## Computed volume per atom and product of resistivity and mean free path for a set of crystals that contain niobium

Calculations with PBEsol in the unnamed plane-wave code supply the volume per atom and product of resistivity and mean free path of the 11 crystals that contain niobium gathered in the following table.

| crystal | volume per atom (Å³) | resistivity × mean free path (×10⁻¹⁶ Ω m²) |
|---|---|---|
| Nb2VCN2 (P-6m2) | 10.13 | 14.639 |
| TaNb2 (cubic Laves) | 18.10 | 12.796 |
| TaNbAl2 (I4/mmm) | 16.39 | 11.799 |
| NbAlRhMo (P4mm) | 15.17 | 10.022 |
| Nb2B (CdI2 type) | 14.36 | 9.784 |
| Nb3Ag (Cmmm) | 17.24 | 9.496 |
| Nb3Cu (Cmmm) | 16.06 | 7.972 |
| NbS (WC type) | 15.17 | 7.899 |
| TiNb2Ru3 (P4/mmm) | 15.00 | 7.642 |
| NbW (P4/nmm) | 16.46 | 7.138 |
| NbVMo2 (P4/mmm) | 15.19 | 6.148 |

At the top of the range in volume per atom stands TaNb2 with 18.10 Å³, while Nb2VCN2, with 10.13 Å³, sits at the bottom. Within this set, knowing the volume per atom gives no clear indication of the product of resistivity and mean free path.